## Net spin moment per atom, band gap on the k-point mesh and volume per atom of selected crystals that contain oxygen

Calculated values of net spin moment per atom, band gap on the k-point mesh and volume per atom are tabulated for 9 crystals that contain oxygen. The method is PBE+U and the program VASP 6.6.1. A gap below 0.1 eV counts as zero. These results say nothing about whether every crystal listed can actually be made. Some of them exist only on paper.

| crystal | structure | net moment per atom (μB) | gap on the k-point mesh (eV) | volume per atom (Å³) |
|---|---|---|---|---|
| Sr4Fe2O7 | Cmce | 0.000 | 2.26 | 14.88 |
| BaGa2Fe2O7 | C2/c | 0.000 | 3.09 | 15.90 |
| Mn2Fe2Bi2O9 | P2_1/c | 0.000 | 1.22 | 14.46 |
| Ba3GaCoO6 | R-3c | 0.000 | 2.74 | 14.75 |
| ZrZnNiO4 | C2 | 0.143 | 3.03 | 12.18 |
| Mn2Co2O7 | Fdd2 | 0.182 | 0.79 | 12.71 |
| Li2Ti2MnO7 | P2_1/m | 0.250 | 0.88 | 10.91 |
| Zn3Cr4CdO12 | Im-3 | 0.400 | 0.00 | 10.22 |
| Eu3Ta2CoO9 | P-3m1 | 1.600 | 1.17 | 13.25 |

On the whole, the net spin moment per atom is smaller where the volume per atom is larger. The tendency does not hold for Eu3Ta2CoO9 and ZrZnNiO4. Although Eu3Ta2CoO9 has the larger volume per atom of the two (13.25 Å³, 12.18 Å³), its net spin moment per atom of 1.600 μB is larger than the 0.143 μB of ZrZnNiO4. The mean net spin moment per atom is 0.594 μB over the 3 crystals that contain cobalt and 0.132 μB over the remainder.